Calculations with PBE in Quantum ESPRESSO gave the density of states near the Fermi level, maximum atomic spin moment and defect formation energy of 12 point defects in crystals that contain iron, which the table reports.

| crystal | crystal structure | defect | DOS within 0.4 eV of the Fermi level (states/eV per atom) | max. spin moment of an atom (μB) | defect formation energy (eV) |
|---|---|---|---|---|---|
| FeSi2 | P4/mmm | B interstitial, cell of 25 atoms | 0.43 | 0.330 | 2.6 |
| Fe3Pd | Cu3Au type | Pd vacancy, cell of 31 atoms | 1.11 | 2.837 | 2.3 |
| CsFeSe2 | Immm | Se vacancy (2-fold site), cell of 31 atoms | 0.61 | 3.021 | 1.7 |
| Fe2Ni3Pt3 | P-4m2 | Fe vacancy (next to 4 Ni and 8 Pt), cell of 31 atoms | 0.89 | 3.219 | 1.2 |
| Fe | I4/mmm | B interstitial, cell of 33 atoms | 1.20 | 1.722 | 0.6 |
| FePt | P4/mmm | Fe-on-Pt antisite, +1.6% biaxial strain in the (001) plane, cell of 32 atoms | 0.81 | 3.062 | 0.4 |
| FeCoPd | I4mm | Fe-on-Pd antisite, cell of 27 atoms | 0.93 | 2.881 | 0.2 |
| FePd | R-3m | Fe-on-Pd antisite, cell of 32 atoms | 0.96 | 3.009 | 0.2 |
| FeNi3 | Cu3Au type | H interstitial, cell of 33 atoms | 0.80 | 2.975 | 0.1 |
| VFeCoSi | F-43m | Co-on-Fe antisite, cell of 32 atoms | 0.68 | 1.171 | 0.1 |
| Fe2Co3 | I4/mmm | Fe-on-Co antisite (14-fold site), cell of 25 atoms | 0.76 | 2.777 | −0.2 |
| CdFeO2 | R-3m | Cd vacancy, cell of 27 atoms | 0.46 | 3.562 | −1.3 |

Ordering the crystals by maximum atomic spin moment gives no recognisable order in the defect formation energy.

Each defect is neutral, and its energy assumes that atoms are exchanged with the pure elements.